This table covers 10 films that contain indium. For each crystal it gives the electron affinity, minimum direct gap and ionisation energy. The values come from calculations with PBEsol, run in VASP. Before these calculations, the structures were relaxed with another method. That method was LDA.

| crystal | crystal structure | film | electron affinity (eV) | minimum direct gap (eV) | ionisation energy (eV) |
|---|---|---|---|---|---|
| AlIn3As4(010) | Cm | 10.5 Å | 4.2 | 0.95 | 4.99 |
| GaInN2(11-20) | P3m1 | 5.0 Å | 4.6 | 0.64 | 5.27 |
| InGaZnO4(11-20) | R3m | 8.2 Å | 4.5 | 1.63 | 5.99 |
| AlGaInAs3(11-20) | P3m1 | 8.1 Å | 4.1 | 1.35 | 5.10 |
| ScInCdO4(11-20) | R3m | 8.5 Å | 3.8 | 1.67 | 5.43 |
| In3As2P(100) | C2 | 18.9 Å | 4.3 | 0.59 | 4.92 |
| Ga2InAs3(100) | Imm2 | 4.1 Å | 3.7 | 1.65 | 5.16 |
| AlInSbAs(11-20) | P3m1 | 8.5 Å | 4.0 | 1.36 | 4.96 |
| ScInO3(10-11) | R-3 | 13.2 Å | 3.7 | 2.59 | 6.10 |
| ScIn3Te4(100) | I-42m | 12.4 Å | 4.6 | 0.52 | 4.98 |

- As a rule, a larger minimum direct gap goes with a smaller electron affinity in this table.
- Compare InGaZnO4(11-20) with AlIn3As4(010). The minimum direct gap is larger for InGaZnO4(11-20) (1.63 eV against 0.95 eV). The electron affinity is larger for InGaZnO4(11-20) (4.5 eV against 4.2 eV). This runs against the tendency.
- Among these crystals, the minimum direct gap is largest for ScInO3(10-11) (2.59 eV). It is smallest for ScIn3Te4(100) (0.52 eV).